Density, effective electron mass, minimum direct gap and effective hole mass of crystals that contain titanium

The table below lists the density, effective electron mass, minimum direct gap and effective hole mass of 11 crystals that contain titanium, calculated with PBEsol in VASP 6.6.1.

```
crystal         structure  density (g/cm³)  electron mass (mₑ)  minimum direct gap (eV)  hole mass (mₑ)
TiSi3O8              R-3m            1.918                3.97                    4.348            1.47
Mg4HfTiSe8         P222_1            4.761                0.94                    0.608            0.49
TiSeO4               Cmmm            4.835                0.35                    1.150            1.63
Sr3TiSnO7            I4mm            5.546                0.64                    2.257            1.39
ZrTiN2O                Cm            5.614                1.16                    1.469            0.86
TiCdCu2Te4          I-42m            5.894                0.73                    0.428            0.42
TiRuO3                R3c            6.535                0.88                    0.327            0.57
SrTiSnPbO6         P4/mmm            7.274                0.64                    2.347            1.21
TiPdGe       half-Heusler            7.399                1.13                    1.519            0.84
Hf2TiSnO8            Immm            7.620                0.74                    1.861            1.85
Ti4PdPt3Sn4         P-43m            9.699                1.31                    0.755            0.78
```

The effective hole mass ranges from 0.42 mₑ for TiCdCu2Te4 up to 1.85 mₑ for Hf2TiSnO8. A larger minimum direct gap tends to come with a larger effective hole mass in this table. It does not hold for SrTiSnPbO6 and TiSeO4. Here the crystal with the larger minimum direct gap, SrTiSnPbO6 (2.347 eV against 1.150 eV), is also the one whose effective hole mass is smaller (1.21 mₑ against 1.63 mₑ). For the 7 crystals that contain oxygen, the mean effective hole mass is 1.28 mₑ, while the other crystals average 0.63 mₑ.

These results do not settle whether each crystal can be made in practice, and some of the crystals are purely hypothetical.